The table below gives minimum optical phonon frequency, density, band gap and maximum zone-centre phonon frequency without LO shift for 8 crystals that contain oxygen, calculated with PBEsol using GPAW.

```
crystal	min. optical phonon at Γ (cm⁻¹)	density (g/cm³)	band gap (eV)	max. phonon at Γ, no LO shift (cm⁻¹)
PdO (P4_2/mmc)	154.4	8.182	0.0	592.51
PtO (P4_2/mmc)	133.5	13.825	0.0	628.78
ZnMoO3 (R-3)	-290.4	6.610	0.0	681.74
ReO3 (ReO3 type)	359.8	7.411	0.0	696.85
BaSrZr2O6 (Amm2)	60.9	5.835	3.2	763.94
ZnSiO3 (R32)	90.3	5.256	3.2	790.68
TiGeO4 (F-43m)	-55.9	2.224	4.3	1033.79
Si3SnO8 (C2)	65.6	2.981	3.5	1147.44
```

As a rule, the density is lower where the band gap is larger. This is a tendency, not a strict law. The density ranges from 2.224 g/cm³ for TiGeO4 to 13.825 g/cm³ for PtO.

In the phonon table, a negative frequency stands for an imaginary one. If you see such a value, the structure is not stable in the form given here.